# Data set: volume per atom, density and minimum direct gap of crystals that contain silicon

Included here are 10 crystals that contain silicon, each with its volume per atom, density and minimum direct gap. The calculations were carried out in GPAW at the PBE+D3(BJ) level.

| crystal | structure | volume per atom (Å³) | density (g/cm³) | minimum direct gap (eV) |
|---|---|---|---|---|
| SiS2 | P2_1/c | 22.25 | 2.294 | 3.059 |
| SiPBr | Ima2 | 26.33 | 2.921 | 1.257 |
| SiC | zinc blende | 10.35 | 3.217 | 4.543 |
| SiGeP2 | Cm | 19.48 | 3.466 | 0.355 |
| SiSe2 | Ibam | 26.83 | 3.837 | 1.728 |
| SiGe5P6 | Cm | 19.61 | 4.071 | 0.448 |
| Si4PbC7 | P-6 | 13.48 | 4.142 | 0.221 |
| SiSn3S8 | C2/m | 21.27 | 4.168 | 1.231 |
| SiSn3S8 | P-3m1 | 21.26 | 4.171 | 1.389 |
| Mg4SiSnO8 | F-43m | 10.50 | 4.203 | 3.214 |

Of the crystals listed, Si4PbC7 has the smallest minimum direct gap (0.221 eV) and SiC the largest (4.543 eV). No consistent link between minimum direct gap and density is apparent in these data. Taking only the 3 crystals that contain phosphorus, the mean minimum direct gap comes to 0.687 eV. The other crystals give a mean of 2.198 eV.